# Calculated minimum optical phonon frequency, density, elastic constant C33 and effective electron mass of crystals of three elements

The table below lists the minimum optical phonon frequency, density, elastic constant C33 and effective electron mass of 13 crystals of three elements, all calculated with PBEsol in VASP 6.6.1.

| crystal | min. optical phonon at Γ (cm⁻¹) | density (g/cm³) | C33 (GPa) | electron mass (mₑ) |
|---|---|---|---|---|
| NaLaTe2 (R-3m) | 89.57 | 5.2 | 35.9 | 0.464 |
| InTlI2 (P4/mmm) | 15.09 | 6.8 | 38.8 | 0.270 |
| Cd2TeSe (P-4m2) | 37.48 | 5.7 | 56.4 | 0.046 |
| Ag3BrCl2 (I4/mmm) | 25.39 | 6.2 | 81.3 | 0.226 |
| Sr3SeS2 (P-3m1) | 84.62 | 4.1 | 82.8 | 0.388 |
| MgHgS2 (P3m1) | 44.99 | 5.0 | 88.8 | 0.110 |
| Ca4As2O (I4/mmm) | 103.65 | 3.5 | 117.2 | 0.254 |
| ZrCdO3 (R-3) | 109.95 | 6.3 | 173.1 | 0.510 |
| Be2HgS3 (P3m1) | 43.60 | 5.0 | 190.9 | 0.230 |
| InB3P4 (I-42m) | 143.19 | 3.9 | 227.3 | 0.280 |
| MgGeO3 (R-3) | 197.20 | 4.9 | 291.7 | 0.333 |
| ZrGeO4 (I4_1/a) | 160.26 | 6.1 | 323.8 | 0.853 |
| ZrHfO4 (P-4m2) | 98.33 | 8.4 | 325.1 | 0.800 |

The elastic constant C33 and the minimum optical phonon frequency follow each other fairly well. A higher elastic constant C33 usually means a higher minimum optical phonon frequency. Not every crystal fits, though. Ag3BrCl2 has an elastic constant C33 of 81.3 GPa against 35.9 GPa for NaLaTe2, but its minimum optical phonon frequency, at 25.39 cm⁻¹, is lower than the 89.57 cm⁻¹ of NaLaTe2. ZrHfO4 does not follow the tendency either. Its elastic constant C33 of 325.1 GPa is higher than the 227.3 GPa of InB3P4, while its minimum optical phonon frequency of 98.33 cm⁻¹ is lower than that of InB3P4, which is 143.19 cm⁻¹. The elastic constant C33 spans from 35.9 GPa for NaLaTe2 up to 325.1 GPa for ZrHfO4.